Computed density and lattice parameter a of crystals of space group Pm-3n

Here we have 9 crystals of space group Pm-3n, and the table gives their density and lattice parameter a as we calculate them with PBEsol in SIESTA.

| crystal | density (g/cm³) | a (Å) |
|---|---|---|
| Mn3Ge | 8.7 | 4.4947 |
| V3Ga | 6.9 | 4.7425 |
| V | 6.3 | 4.7453 |
| Mo3Si | 9.1 | 4.8729 |
| V3Sn | 7.6 | 4.9217 |
| Nb3Au | 11.3 | 5.1845 |
| Ta | 16.6 | 5.2555 |
| Ta3Sn | 15.0 | 5.2697 |
| Nb3Sn | 9.0 | 5.2741 |

If we scan the lattice parameter a column, Nb3Sn comes out on top and Mn3Ge ends up at the bottom. Density and lattice parameter a tend to move together here: a higher density usually comes with a larger lattice parameter a. Mn3Ge breaks this: its density is 8.7 g/cm³ against 6.3 g/cm³ for V, so it has the higher density, yet its lattice parameter a of 4.4947 Å is smaller than the 4.7453 Å of V. V3Sn 4.9217 Å, Nb3Sn 5.2741 Å, Ta3Sn 5.2697 Å: we swap one element down its group, but the lattice parameter a doesn't move in one direction all the way.